Each of the 9 films that contain hafnium in the table has its mean nearest-neighbour distance and surface energy listed, as calculated with PET-OMAD-S in UPET.

```
crystal        crystal structure    film  mean nearest-neighbour distance (Å)  surface energy (J/m²)
Ba2HfSe4(100)             I4/mmm  12.8 Å                                2.753                   0.40
HfPtGe2(100)              Pmn2_1   5.8 Å                                2.592                   1.46
Hf3TiCN3(110)               P4mm  11.3 Å                                2.152                   1.50
HfNi(010)                   Cmcm   4.9 Å                                2.550                   1.56
HfPtSi(110)         half-Heusler  10.8 Å                                2.540                   2.16
ZrHfN2(11-20)              P-6m2   9.5 Å                                2.161                   2.52
HfTiSi2(010)              Pmn2_1   6.6 Å                                2.486                   2.56
HfTiCN(11-20)                R3m   9.4 Å                                2.080                   3.34
Hf3C2N(001)                 Immm  14.6 Å                                2.216                   4.09
```

Of all entries, Ba2HfSe4(100) has the largest mean nearest-neighbour distance (2.753 Å) and HfTiCN(11-20) the smallest mean nearest-neighbour distance (2.080 Å). Crystals with a larger mean nearest-neighbour distance mostly have a lower surface energy. An exception appears with HfTiSi2(010) (mean nearest-neighbour distance 2.486 Å, surface energy 2.56 J/m²) and Hf3TiCN3(110) (mean nearest-neighbour distance 2.152 Å, surface energy 1.50 J/m²): the crystal with the larger mean nearest-neighbour distance, HfTiSi2(010), has the higher surface energy.